Band gap, ionisation energy, electron affinity and surface energy of films with (11-20) faces that contain sulfur

For 15 films with (11-20) faces that contain sulfur, the band gap, ionisation energy, electron affinity and surface energy were calculated with LDA in CP2K and collected in the table below.

```
crystal             crystal structure   film  band gap (eV)  ionisation energy (eV)  electron affinity (eV)  surface energy (J/m²)
Cd2SeS(11-20)                    P3m1  6.3 Å          1.853                   6.052                    4.20                    0.5
Pb2SeS(11-20)                     R3m  6.3 Å          0.455                   4.657                    4.20                    0.6
Hg2TeS(11-20)                     R3m  6.6 Å          0.808                   5.296                    4.49                    0.3
Pb3SeS2(11-20)                  P-3m1  8.4 Å          1.024                   4.768                    3.74                    0.4
Zn3Cd2Se2S3(11-20)                R3m  5.9 Å          2.104                   6.048                    3.94                    0.5
CdZnS2(11-20)                    P3m1  7.9 Å          2.092                   6.194                    4.10                    0.5
CdHgSeS(11-20)                    R3m  4.2 Å          1.557                   5.662                    4.10                    0.3
CdPbSeS(11-20)                    R3m  8.0 Å          1.389                   5.073                    3.68                    0.4
Al2CS(11-20)                      R3m  6.9 Å          1.058                   4.816                    3.76                    1.5
NaBiS2(11-20)                    R-3m  8.0 Å          1.554                   4.757                    3.20                    0.6
MgZnSeS(11-20)                   P3m1  6.1 Å          2.607                   6.142                    3.53                    0.5
SnPbTeS(11-20)                    R3m  8.6 Å          0.757                   4.761                    4.00                    0.4
GeSnTeS(11-20)                    R3m  6.2 Å          0.443                   4.725                    4.28                    0.5
Zn2SeS(11-20)                     R3m  3.9 Å          2.711                   5.929                    3.22                    0.5
AlTlSeS(11-20)                    R3m  7.3 Å          0.853                   5.556                    4.70                    0.3
```

- The crystals with the higher ionisation energy generally also had the larger band gap.
- An exception was Hg2TeS(11-20): its ionisation energy of 5.296 eV was higher than the 4.757 eV of NaBiS2(11-20), yet its band gap, 0.808 eV, was smaller than that of NaBiS2(11-20), 1.554 eV.
- The tendency did not hold for CdZnS2(11-20) and Zn2SeS(11-20) either. Of the two, CdZnS2(11-20) had the higher ionisation energy (6.194 eV, against 5.929 eV for Zn2SeS(11-20)), and yet the band gap of CdZnS2(11-20), 2.092 eV, was smaller than the 2.711 eV of Zn2SeS(11-20).
- NaBiS2(11-20) and GeSnTeS(11-20) had nearly the same ionisation energy, 4.757 eV and 4.725 eV, but clearly different values of band gap, 1.554 eV and 0.443 eV.